### Point defects in crystals that contain aluminium: computed density of states near the Fermi level and distance to the site's neighbours

For 14 point defects in crystals that contain aluminium, the density of states near the Fermi level and distance to the site's neighbours were calculated with PBE using VASP 6.6.1, and the results are collected in the following table.

| crystal | crystal structure | defect | DOS within 0.4 eV of the Fermi level (states/eV per atom) | mean distance to neighbours (Å) |
|---|---|---|---|---|
| MgAl3B8 | P6/mmm | 12.5% C | 0.14 | 1.747 |
| BaAl2P2 | P6_3/mmc | Ge-doped, cell of 30 atoms | 0.15 | 2.531 |
| Al10WMo | P312 | Si-doped, cell of 36 atoms | 0.21 | 2.786 |
| AlCu2Ag | P2/m | 12.5% Au | 0.29 | 2.729 |
| HfAl3 | I4/mmm | 25% Zr | 0.30 | 2.910 |
| HfTaAlC | P-3m1 | N-doped, cell of 32 atoms | 0.33 | 2.205 |
| Ti3AlC2 | P6_3/mmc | Si-doped, cell of 48 atoms | 0.35 | 2.328 |
| Al4Ni3Pt | P4/mmm | 8.33% Ag | 0.40 | 2.601 |
| Al3CoAg2 | P3m1 | B-doped, cell of 24 atoms | 0.48 | 1.913 |
| AlNi | R-3m | Au-doped, +1.6% biaxial strain in the (0001) plane, cell of 32 atoms | 0.49 | 2.716 |
| Al7Pt3WMo | P312 | 16.7% Ga | 0.50 | 2.811 |
| V2AlC | P6_3/mmc | Mo-doped, cell of 32 atoms | 0.57 | 2.091 |
| Nb2AlC | R-3m | P-doped, cell of 28 atoms | 0.59 | 2.349 |
| TiAl | Pmmm | 16.7% Zn | 0.83 | 2.869 |

As far as this table shows, the distance to the site's neighbours cannot be told from the density of states near the Fermi level. At one end of the range lies HfAl3 with 25% Zr, with a distance to the site's neighbours of 2.910 Å. At the other lies MgAl3B8 with 12.5% C, with 1.747 Å.